# Calculated ionisation energy and band gap for films with (110) faces

Below you will find 11 films with (110) faces. Their ionisation energy and band gap were calculated with PBE, and VASP 6.6.1 was the program used. For the geometry, the structures were taken as relaxed earlier with r2SCAN.

| crystal | crystal structure | film | ionisation energy (eV) | band gap (eV) |
|---|---|---|---|---|
| SiO2(110) | C222_1 | 13.0 Å | 6.32 | 1.8 |
| SnPbO3(110) | Cmcm | 12.4 Å | 5.39 | 1.8 |
| CdGeAs2(110) | I-42d | 12.6 Å | 4.98 | 0.7 |
| LiCl(110) | rock salt | 8.9 Å | 6.63 | 5.0 |
| InAs(110) | zinc blende | 8.6 Å | 4.89 | 0.8 |
| InN(110) | zinc blende | 14.1 Å | 5.12 | 0.3 |
| AlCuS2(110) | I-42d | 5.6 Å | 5.67 | 1.1 |
| ZrSiO4(110) | I4_1/amd | 7.0 Å | 7.73 | 4.1 |
| GeO2(110) | rutile | 9.4 Å | 7.60 | 1.5 |
| TiO2(110) | P4_2/mnm | 13.0 Å | 7.32 | 2.1 |
| YN(110) | rock salt | 10.3 Å | 2.88 | 0.6 |

As a general pattern, the band gap tends to be larger where the ionisation energy is higher. Some crystals may not follow it. Looking closely, InN(110) and InAs(110) do not fit the pattern. The ionisation energy is 5.12 eV for InN(110) and 4.89 eV for InAs(110), while the band gap is 0.3 eV for InN(110) and 0.8 eV for InAs(110), so the band gap of InN(110) is smaller. Another counterexample comes from GeO2(110) and LiCl(110). If you look at the ionisation energy, GeO2(110) has the higher value (7.60 eV against 6.63 eV). Now look at the band gap. Here GeO2(110) has 1.5 eV and LiCl(110) has 5.0 eV, so the band gap of GeO2(110) is smaller than that of LiCl(110). Splitting the table into two groups helps. Those that contain oxygen, 5 crystals in all, average 6.87 eV in ionisation energy, compared with 5.03 eV for the rest.